# Log entry, sheets that contain scandium: mean nearest-neighbour distance and layer spacing

Below are calculated mean nearest-neighbour distance and layer spacing for 10 sheets that contain scandium. The method throughout is PBE+D3(BJ), and the code is VASP.

| crystal | form | mean nearest-neighbour distance (Å) | layer spacing (Å) |
|---|---|---|---|
| LuScBr2O2 | 2 layers | 2.43 | 8.3181 |
| Sc2Sb2Te3S3 | 2 layers | 2.66 | 9.6945 |
| ScCl3 | 3 layers | 2.49 | 5.9087 |
| ScNbS4 | 3 layers | 2.46 | 5.5980 |
| Sc4CCl4O | 2 layers | 2.38 | 8.8070 |
| LaScTe3 | 2 layers | 2.88 | 10.6023 |
| Sc2Te2Se | parallel, Te over Se | 2.77 | 10.3407 |
| ScSbTe2S | 3 layers | 2.82 | 9.6700 |
| ScSbTeSe2 | turned 180°, Te over Se | 2.80 | 10.3897 |
| ScBi2SbTe6 | 2 layers | 2.97 | 10.1516 |

The mean nearest-neighbour distance and the layer spacing mostly rise together here, with a few crystals out of step. An exception to watch for is ScCl3. Its mean nearest-neighbour distance of 2.49 Å is above the 2.38 Å of Sc4CCl4O, and still its layer spacing (5.9087 Å) is smaller than that of Sc4CCl4O (8.8070 Å). ScSbTe2S and Sc2Te2Se likewise do not follow the tendency. Although ScSbTe2S has the larger mean nearest-neighbour distance of the two (2.82 Å versus 2.77 Å), ScSbTe2S has a smaller layer spacing, with 9.6700 Å versus 10.3407 Å for Sc2Te2Se.